**Tabulated minimum direct gap, density and effective electron mass of crystals that contain nitrogen**

Calculations with AM05 in VASP 6.6.1 provided the minimum direct gap, density and effective electron mass of 6 crystals that contain nitrogen, which are listed in the table below. The mean atomic mass in the table is not a calculated result but follows directly from the chemical formula.

```
crystal          minimum direct gap (eV)  density (g/cm³)  electron mass (mₑ)  mean atomic mass (u)
Sn3N4 (P31c)                       0.356            5.739                 0.1                 58.88
B3PN2 (I-4m2)                      1.444            3.337                 0.4                 15.24
Ge3N4 (P31c)                       2.061            5.073                 0.2                 39.13
GaAl3N4 (P-43m)                    3.335            4.013                 0.4                 25.84
LiPN2 (I-42d)                      4.584            2.928                 0.4                 16.48
Si3N4 (P31c)                       4.657            3.159                 0.7                 20.04
```

With 4.657 eV, the minimum direct gap of Si3N4 is the largest in the table. That of Sn3N4, 0.356 eV, is the smallest. In general, a larger effective electron mass goes with a larger minimum direct gap, although the trend is not strict.

B3PN2 and Ge3N4 run against this tendency. B3PN2 has the larger effective electron mass of the two (0.4 mₑ and 0.2 mₑ), while its minimum direct gap is smaller (1.444 eV and 2.061 eV). The minimum direct gap falls steadily along the series Si3N4 4.657 eV, Ge3N4 2.061 eV, Sn3N4 0.356 eV, in which one element descends its group of the periodic table.